## Computed Fermi velocity and formation energy for crystals that contain tantalum

Here we look at 12 crystals that contain tantalum. For each one, LDA calculations in Quantum ESPRESSO gave the Fermi velocity and formation energy shown in the table.

```
crystal                mean Fermi velocity (×10⁵ m/s)  formation energy (eV/atom)
TiTaW2 (Cmm2)                                   3.828                     -0.0182
TaMo2 (P-3m1)                                   7.576                     -0.1254
TaNbSi2 (P4/mmm)                                5.518                     -0.1681
TaMo2 (I4/mmm)                                  8.249                     -0.1728
TaCo2Cu (P4/mmm)                                4.338                     -0.2010
TaAl2Ni (I-4m2)                                 3.194                     -0.2155
TaSi (Cmmm)                                     8.414                     -0.2853
TiTaSi2 (P4/mmm)                                4.029                     -0.3139
TaNiSi (half-Heusler)                           3.903                     -0.3861
TaAlNi2 (Heusler)                               3.606                     -0.4799
ZrTaC2 (P4/mmm)                                 7.413                     -0.8152
TiTaC2 (P4/mmm)                                 6.867                     -0.8721
```

In this table, Fermi velocity and formation energy show no clear relation.